Table entries give the volume per atom and bulk modulus for 11 crystals of four elements. These values come from MACE-MPA-0 calculations carried out in MACE.

| crystal | volume per atom (Å³) | bulk modulus (GPa) |
|---|---|---|
| Mg2SnPBr3 (P4/mmm) | 26.163 | 35.2 |
| Cr2FeSe2S2 (C2/m) | 17.828 | 48.7 |
| Y5ScAs3Te3 (Cm) | 26.395 | 66.8 |
| Al3BSb2As2 (Pmm2) | 23.680 | 67.9 |
| PdPt3Te7Se (P1) | 24.483 | 70.9 |
| Al5InAs2P4 (Cm) | 22.388 | 87.0 |
| YAlSi2O7 (C2/m) | 11.341 | 139.4 |
| ScInB2O6 (R32) | 10.595 | 149.7 |
| Ti4TaAl9Mo2 (Pmmm) | 15.750 | 157.5 |
| KHf2BiO6 (P4/mmm) | 14.070 | 166.9 |
| HfTi2Nb3C6 (C2/m) | 11.200 | 290.3 |

The bulk modulus ranges from 35.2 GPa for Mg2SnPBr3 to 290.3 GPa for HfTi2Nb3C6. In general, the bulk modulus falls as the volume per atom rises, though not in every case. PdPt3Te7Se and Cr2FeSe2S2 run against this tendency. PdPt3Te7Se has the larger volume per atom (24.483 Å³ against 17.828 Å³), yet its bulk modulus is higher (70.9 GPa against 48.7 GPa). The tendency is broken once more by Ti4TaAl9Mo2 in comparison with YAlSi2O7. Of the two, Ti4TaAl9Mo2 shows the larger volume per atom, 15.750 Å³ as opposed to 11.341 Å³. Its bulk modulus of 157.5 GPa is higher than that of YAlSi2O7, which is 139.4 GPa. With volumes per atom of 11.341 Å³ and 11.200 Å³, YAlSi2O7 and HfTi2Nb3C6 are close in volume per atom. In bulk modulus they are far apart, at 139.4 GPa and 290.3 GPa. These calculations say nothing about whether every crystal listed can be made. Some of the crystals exist only on paper.